Films with (010) faces, minimum direct gap, ionisation energy and electron affinity from calculation

The table lists the minimum direct gap, ionisation energy and electron affinity of 13 films with (010) faces, calculated with PBE0@PBE in GPAW 26.7.0. Input structures were relaxed with PBEsol in a separate step.

| crystal | crystal structure | film | minimum direct gap (eV) | ionisation energy (eV) | electron affinity (eV) |
|---|---|---|---|---|---|
| CaZnF4(010) | Cmmm | 10.6 Å | 7.633 | 9.986 | 2.354 |
| BaCl2(010) | Pnma | 4.7 Å | 7.953 | 9.229 | 1.299 |
| ZrHfO4(010) | Pc | 15.7 Å | 6.363 | 8.898 | 2.535 |
| GaAlN2(010) | Pmc2_1 | 16.3 Å | 4.486 | 7.114 | 2.721 |
| Al2In2As3P(010) | Cm | 4.1 Å | 3.271 | 6.178 | 3.079 |
| Ba2LaSbO6(010) | C2/m | 6.1 Å | 4.241 | 6.152 | 1.911 |
| GaIn2As2P(010) | Cm | 8.3 Å | 2.457 | 5.764 | 3.307 |
| Al6Sb3AsP2(010) | Cm | 18.6 Å | 2.168 | 5.417 | 3.833 |
| AlIn2SbP2(010) | Imm2 | 10.6 Å | 1.966 | 5.324 | 3.693 |
| SiGe(010) | Ama2 | 22.2 Å, H-capped | 1.894 | 5.182 | 3.288 |
| InI(010) | Cmcm | 12.5 Å | 2.606 | 5.117 | 2.687 |
| Si2Ge3Sn(010) | Imm2 | 12.1 Å, H-capped | 1.875 | 4.836 | 2.961 |
| Rb2S(010) | Pnma | 7.6 Å | 2.977 | 3.919 | 0.976 |

The data show a general trend of electron affinity falling with increasing minimum direct gap. ZrHfO4(010) deviates from this trend: its minimum direct gap (6.363 eV) exceeds that of Rb2S(010) (2.977 eV), yet its electron affinity (2.535 eV) is larger than that of Rb2S(010) (0.976 eV).